Calculated values of lattice parameter b, lattice parameter a, band gap and density are tabulated for 9 crystals of space group Ima2 that contain nitrogen. The method is PBE and the program VASP.

\begin{tabular}{lrrrr}
\hline
crystal & b (Å) & a (Å) & band gap (eV) & density (g/cm³) \\
\hline
Nb2WCN2 & 8.86 & 5.7385 & 0.00 & 10.5 \\
YAlN2 & 6.94 & 6.8416 & 1.46 & 4.2 \\
GaAlN2 & 6.33 & 6.3260 & 2.61 & 4.6 \\
BaCeNCl3 & 6.84 & 6.2223 & 1.38 & 4.2 \\
ZnGeN2 & 7.53 & 5.5786 & 0.00 & 4.9 \\
B2PN & 5.89 & 5.8204 & 0.31 & 3.1 \\
MgSnN2 & 8.29 & 5.8625 & 0.00 & 4.1 \\
Ta2NbCN2 & 9.09 & 5.8633 & 0.00 & 11.6 \\
GaInN2 & 6.81 & 6.7951 & 0.17 & 6.4 \\
\hline
\end{tabular}

There is a general tendency for the lattice parameter b to decrease as the band gap increases. The tendency does not hold for YAlN2 and B2PN. Although YAlN2 has the larger band gap of the two (1.46 eV, 0.31 eV), its lattice parameter b of 6.94 Å is larger than the 5.89 Å of B2PN.